# Table of lattice parameter a and formation energy for crystals of space group Im-3m

Here are 14 crystals of space group Im-3m. The lattice parameter a and formation energy in each row come from r2SCAN calculations run in the unnamed code.

```
crystal    a (Å)  formation energy (eV/atom)
Mn3AlNi4   5.816                     -0.3835
Au3W5      6.396                      0.7077
Au7W       6.516                      0.4348
TaAu7      6.553                      0.2433
Au7Mo      6.579                      0.2422
LiMg4B3N6  6.625                     -0.9105
Sc4Al3Ru   6.656                     -0.5547
Li4Mg3Hg   6.722                     -0.1366
Ca4LiB3N6  7.085                     -1.3449
W3MoO12    7.590                     -2.1889
Ti4Co7Ge6  7.591                     -0.4359
Hf4Co7Ge6  7.779                     -0.5118
K3W4O12    7.783                     -2.3432
Zr4Co7Ge6  7.826                     -0.5417
```

Crystals with a larger lattice parameter a mostly have a lower formation energy. Compare Ti4Co7Ge6 and LiMg4B3N6. The lattice parameter a of Ti4Co7Ge6 is larger, 7.591 Å against 6.625 Å, but its formation energy is higher: -0.4359 eV/atom against -0.9105 eV/atom.